Below are the mean nearest-neighbour distance and bulk modulus for 12 crystals that contain copper, calculated with PET-OMat-S as implemented in UPET.

| crystal | structure | mean nearest-neighbour distance (Å) | bulk modulus (GPa) |
|---|---|---|---|
| Na2LiCuTe2 | P-6m2 | 2.86 | 26.06 |
| Cu3PS3 | R3c | 2.21 | 45.78 |
| ZrAl2Cu | P4/nmm | 2.73 | 97.14 |
| Al5FeCu4 | C2/m | 2.45 | 112.71 |
| CdNi2Cu2Ge | P-6m2 | 2.48 | 131.92 |
| NiCuAg | P3m1 | 2.56 | 135.20 |
| CuPd5Sn2 | Pmm2 | 2.77 | 144.32 |
| Al7Ni2Cu3Ru2 | P4mm | 2.55 | 147.64 |
| NiCu9Pt2 | Cmmm | 2.55 | 161.32 |
| AlCuRu | Imma | 2.54 | 168.46 |
| CoNi2Cu2Rh | Pmm2 | 2.49 | 181.52 |
| Co4Ni5Cu3 | Pmm2 | 2.48 | 184.90 |

- Looking at the bulk modulus, the extremes are Co4Ni5Cu3 at 184.90 GPa and Na2LiCuTe2 at 26.06 GPa.
- Sorting by mean nearest-neighbour distance tells little about the bulk modulus here, as the two do not appear to be related.
- Taking only the 6 crystals that contain nickel, the average bulk modulus is 157.08 GPa, compared with 99.08 GPa for those that do not.

These results do not show whether each crystal can be made in practice, and some of them exist only on paper.